### Computed mean nearest-neighbour distance and density of crystals that contain lithium

For 20 crystals that contain lithium, the following table gives the mean nearest-neighbour distance and density. These values come from calculations with PBEsol, carried out in GPAW. Mean atomic mass is included for comparison, but it comes from the formula and not from the calculations.

\begin{tabular}{lrrrr}
\hline
crystal & structure & mean atomic mass (u) & mean nearest-neighbour distance (Å) & density (g/cm³) \\
\hline
LiGa2CuS4 & I-4 & 42 & 2.3053 & 3.7 \\
Li4AlGaRh2 & P-4m2 & 41 & 2.5648 & 5.2 \\
LiTl & Fd-3m & 106 & 3.0196 & 8.3 \\
LiI & wurtzite & 67 & 2.7542 & 3.5 \\
LiAg & R-3m & 57 & 2.7887 & 6.0 \\
Li2MgAg3 & P-3m1 & 60 & 2.7191 & 6.2 \\
LiSi2 & CdI2 type & 21 & 2.4928 & 1.9 \\
LiMgGa2Ge2 & P3m1 & 53 & 2.6867 & 4.8 \\
NaLiTe2 & P6\_3/mmc & 71 & 2.9820 & 4.3 \\
LiLaGeP2 & Pmmm & 56 & 2.6054 & 4.9 \\
Na2LiS3 & Amm2 & 25 & 2.4491 & 2.1 \\
NaLiTe & P4/nmm & 53 & 2.9032 & 3.6 \\
Li4Ga4SiGe3 & P-43m & 46 & 2.5662 & 4.4 \\
Li6ZnCl8 & Fm-3m & 26 & 2.4985 & 2.5 \\
LiHg2Bi & Heusler & 154 & 3.1394 & 10.8 \\
LiCuAgS2 & I-4m2 & 48 & 2.4507 & 5.1 \\
LiGaAuPt & F-43m & 117 & 2.6936 & 12.9 \\
Na2LiAgCl4 & R-3m & 38 & 2.6953 & 3.1 \\
NaLiY2Se4 & Cm & 65 & 2.7804 & 4.6 \\
Li2Sc2Te3Se & R3m & 71 & 2.6581 & 3.9 \\
\hline
\end{tabular}

If we order the crystals by mean nearest-neighbour distance, we see that those with a larger mean nearest-neighbour distance mostly also have a higher mean atomic mass, though not in every case. Compare NaLiTe with Li2Sc2Te3Se: NaLiTe has the larger mean nearest-neighbour distance, 2.9032 Å against 2.6581 Å, while its mean atomic mass of 53 u is lower than the 71 u of Li2Sc2Te3Se. Although Li2MgAg3 and LiGaAuPt hardly differ in mean nearest-neighbour distance (2.7191 Å and 2.6936 Å), they are clearly apart in mean atomic mass, the values being 60 u for Li2MgAg3 and 117 u for LiGaAuPt.